## Calculated formation energies of crystals of space group Cm

The table lists the formation energies of 16 crystals of space group Cm, calculated with r2SCAN in GPAW. The column of mean atomic masses follows from the formulas and requires no calculation of the crystals.

| crystal | formation energy (eV/atom) | mean atomic mass (u) |
|---|---|---|
| Lu2SiGeO7 | -3.1076 | 51.1 |
| ZnCdO2 | -1.3593 | 52.4 |
| MgCd5S6 | -0.9606 | 64.9 |
| Zn4Se3S | -0.8867 | 66.3 |
| Zn4TeSeS2 | -0.8079 | 66.5 |
| Zr2Ta4WC7 | -0.7333 | 83.9 |
| Ca2AsP5 | -0.7145 | 38.7 |
| ZnCd6Te6Se | -0.5854 | 113.2 |
| Al3In3AsP5 | -0.5386 | 54.6 |
| Al2In3Sb2P3 | -0.3712 | 73.5 |
| AlIn6Sb2As5 | -0.3594 | 95.3 |
| Ga5InSb5As | -0.2548 | 95.6 |
| In2Ge2Te4S | -0.2012 | 101.9 |
| SiGe11 | 0.0051 | 68.9 |
| In5Ag4AuSn2 | 0.0081 | 120.0 |
| SiGe8Sn | 0.0310 | 72.8 |

Among the listed crystals, the formation energy is highest for SiGe8Sn (0.0310 eV/atom) and lowest for Lu2SiGeO7 (-3.1076 eV/atom). In general, the formation energy is higher where the mean atomic mass is higher. ZnCd6Te6Se and SiGe11 do not follow this trend. ZnCd6Te6Se has the higher mean atomic mass (113.2 u against 68.9 u), but its formation energy is lower (-0.5854 eV/atom against 0.0051 eV/atom). Likewise, the mean atomic mass of MgCd5S6 (64.9 u) is higher than that of Ca2AsP5 (38.7 u), while the formation energy of MgCd5S6 (-0.9606 eV/atom) is lower than that of Ca2AsP5 (-0.7145 eV/atom).